Crystals of space group P-43m and their elastic constant C11, lattice parameter a and band gap

The numbers below are calculated, not measured. They give elastic constant C11, lattice parameter a and band gap for 12 crystals of space group P-43m, from PBEsol runs in SIESTA.

```json
[
  {"crystal": "NaAg3I4", "C11 (GPa)": 27.8, "a (Å)": 6.63, "band gap (eV)": 1.93},
  {"crystal": "Mg4TeSe3", "C11 (GPa)": 54.9, "a (Å)": 6.10, "band gap (eV)": 2.14},
  {"crystal": "Zn3CdTe4", "C11 (GPa)": 59.0, "a (Å)": 6.24, "band gap (eV)": 1.05},
  {"crystal": "Sn3As4", "C11 (GPa)": 62.8, "a (Å)": 5.77, "band gap (eV)": 0.47},
  {"crystal": "In4Sb3P", "C11 (GPa)": 68.3, "a (Å)": 6.38, "band gap (eV)": 0.00},
  {"crystal": "In4SbAs3", "C11 (GPa)": 73.4, "a (Å)": 6.22, "band gap (eV)": 0.00},
  {"crystal": "Ge3Sn5", "C11 (GPa)": 75.6, "a (Å)": 6.26, "band gap (eV)": 0.00},
  {"crystal": "Zn4TeSe3", "C11 (GPa)": 76.0, "a (Å)": 5.79, "band gap (eV)": 1.13},
  {"crystal": "ZnCd3S4", "C11 (GPa)": 88.4, "a (Å)": 5.74, "band gap (eV)": 1.38},
  {"crystal": "Cu3AsSe4", "C11 (GPa)": 90.3, "a (Å)": 5.56, "band gap (eV)": 0.00},
  {"crystal": "Ge7C", "C11 (GPa)": 122.1, "a (Å)": 5.45, "band gap (eV)": 0.00},
  {"crystal": "Ge3C5", "C11 (GPa)": 406.3, "a (Å)": 4.35, "band gap (eV)": 1.22}
]
```

Elastic constant C11 and lattice parameter a tend to go opposite ways. Where the elastic constant C11 is higher, the lattice parameter a is usually smaller. Mg4TeSe3 and In4Sb3P are a counterexample. With 68.3 GPa against 54.9 GPa, In4Sb3P has the higher elastic constant C11. But its lattice parameter a is larger: 6.38 Å, against 6.10 Å for Mg4TeSe3.